Lattice parameter a and density of crystals of space group P4/mmm that contain nickel

Here are 6 crystals of space group P4/mmm that contain nickel. We calculated their lattice parameter a and density with WC, using Quantum ESPRESSO. Don't count the mean atomic mass as a result. It comes from the formula alone.

<table>
<tr><th>crystal</th><th>a (Å)</th><th>density (g/cm³)</th><th>mean atomic mass (u)</th></tr>
<tr><td>NiPt</td><td>2.686</td><td>16.3</td><td>126.9</td></tr>
<tr><td>NiAu</td><td>2.840</td><td>15.4</td><td>127.8</td></tr>
<tr><td>NiRu</td><td>2.564</td><td>11.1</td><td>79.9</td></tr>
<tr><td>NiCu</td><td>2.467</td><td>9.4</td><td>61.1</td></tr>
<tr><td>CoNi</td><td>2.430</td><td>9.4</td><td>58.8</td></tr>
<tr><td>FeNi</td><td>2.475</td><td>8.8</td><td>57.3</td></tr>
</table>

Put the mean atomic mass next to the lattice parameter a. Mostly, when one goes up, so does the other. But look at NiCu and FeNi. NiCu has the higher mean atomic mass, 61.1 u against 57.3 u. Yet its lattice parameter a is smaller: 2.467 Å against 2.475 Å.